The effective electron mass and mean nearest-neighbour distance given here for 14 crystals of four elements are results of SOGGA calculations carried out with VASP.

```
crystal	structure	electron mass (mₑ)	mean nearest-neighbour distance (Å)
ZnHg2PbTe4	R3m	0.078	2.779
YSc2InN4	P4/mmm	0.099	2.309
Zn3HgSeS3	R3m	0.109	2.364
Mg2Zn3TeSe4	R3m	0.115	2.487
CaCu2GeSe4	I-42m	0.131	2.440
Zn3CdSeS3	R3m	0.140	2.363
Mg2AlCuSe4	I-42m	0.146	2.442
MgZn2SeS2	I-4m2	0.167	2.366
Al3GaIn2N6	P3m1	0.172	1.933
Zn3BeSeS3	R3m	0.250	2.209
Al4SeC2S	I-4	0.301	2.074
Ba2ScBiO6	R-3	0.540	2.227
Hf2SiGeO8	I-4m2	0.541	1.757
Sr2ScBiO6	R-3	0.632	2.166
```

Crystals with a larger mean nearest-neighbour distance tend to have a smaller effective electron mass. This does not hold for Mg2AlCuSe4 and YSc2InN4. The mean nearest-neighbour distance of Mg2AlCuSe4 is larger, 2.442 Å against 2.309 Å, while its effective electron mass is larger, 0.146 mₑ against 0.099 mₑ. Sr2ScBiO6 has the largest effective electron mass of the table, 0.632 mₑ, and ZnHg2PbTe4 the smallest, 0.078 mₑ. For Zn3BeSeS3 and Ba2ScBiO6, the mean nearest-neighbour distance is almost the same (2.209 Å, 2.227 Å), whereas the effective electron mass is clearly different (0.250 mₑ, 0.540 mₑ). A mean effective electron mass of 0.571 mₑ is found for the 3 crystals that contain oxygen, compared with 0.155 mₑ for the rest.